Maximum shift of a host atom, outward shift of the neighbours and defect formation energy of point defects in crystals that contain oxygen

We calculated maximum shift of a host atom, outward shift of the neighbours and defect formation energy for 10 point defects in crystals that contain oxygen. The method was SevenNet-l3i5+D3(BJ), and the program was SevenNet 0.13.0.

| crystal | crystal structure | defect | max. shift of a host atom (Å) | mean outward shift of neighbours (Å) | defect formation energy (eV) |
|---|---|---|---|---|---|
| ZnN2O6 | Pa-3 | Zn vacancy, cell of 35 atoms | 0.14 | 0.133 | 4.665 |
| AlGaO3 | R-3 | Ga-on-Al antisite, cell of 40 atoms | 0.07 | 0.058 | 3.075 |
| GeSnO4 | Cmmm | Ge vacancy, cell of 23 atoms | 0.26 | 0.141 | 11.572 |
| Zn2Al3GaO8 | R-3m | Zn vacancy, cell of 27 atoms | 0.09 | 0.073 | 6.410 |
| InHO2 | Pmn2_1 | H vacancy, cell of 31 atoms | 0.08 | 0.043 | 3.000 |
| TiO2 | P4_2/mnm | O vacancy, cell of 23 atoms | 0.32 | 0.248 | 4.745 |
| NaLiNb2O6 | R3 | Na vacancy, cell of 39 atoms | 0.08 | 0.050 | 4.571 |
| SrCaAu4O8 | I-4 | O vacancy (site 1 of 2), cell of 27 atoms | 0.17 | −0.119 | 1.835 |
| Th2CeO6 | Immm | Ce vacancy, cell of 35 atoms | 0.24 | 0.219 | 17.396 |
| Mg4ZnO5 | R-3m | Mg vacancy (site 2 of 2), cell of 39 atoms | 0.14 | 0.108 | 7.561 |

Where the outward shift of the neighbours is larger, the maximum shift of a host atom is usually larger too. One exception involves the Ga-on-Al antisite in AlGaO3 and the O vacancy in SrCaAu4O8. Of the two, the Ga-on-Al antisite in AlGaO3 has the larger outward shift of the neighbours, 0.058 Å to −0.119 Å. Its maximum shift of a host atom, at 0.07 Å, is smaller than the 0.17 Å of the O vacancy in SrCaAu4O8. The maximum shift of a host atom ranges from 0.07 Å for the Ga-on-Al antisite in AlGaO3 to 0.32 Å for the O vacancy in TiO2.

The defects are neutral. Their energies are for atoms exchanged with the pure elements.